# Computed densities of states near the Fermi level of selected crystals that contain gallium

Listed here are 12 crystals that contain gallium together with their densities of states near the Fermi level. The values come from LDA calculations run in VASP 6.6.1. The crystal structures had been relaxed with r2SCAN before these calculations. The mean atomic mass is not a result of the calculations. It follows directly from the formula.

```
crystal               DOS within 0.2 eV of the Fermi level (states/eV per atom)  mean atomic mass (u)
HfTi5Ga4 (P4/m)                                                            1.14                    70
Hf3Ga2 (P4/mbm)                                                            1.06                   135
BaZn3Ga (I4mm)                                                             0.62                    81
ZrGa2 (Cmcm)                                                               0.60                    77
GaMo2C (P6_3/mmc)                                                          0.58                    68
ScZrGa2Ge2 (Amm2)                                                          0.40                    70
LaGa5Co (P4/mmm)                                                           0.36                    78
Ga2Au (antifluorite)                                                       0.32                   112
GaBP2 (P-3m1)                                                              0.31                    36
Ga4Ag3 (I4/mmm)                                                            0.28                    86
GaInSbN (Pmc2_1)                                                           0.12                    80
Ga2PN (R3m)                                                                0.08                    46
```

No clear trend links the density of states near the Fermi level to the mean atomic mass in the data shown. The highest density of states near the Fermi level in the table belongs to HfTi5Ga4, at 1.14 states/eV per atom, and the lowest to Ga2PN, at 0.08 states/eV per atom.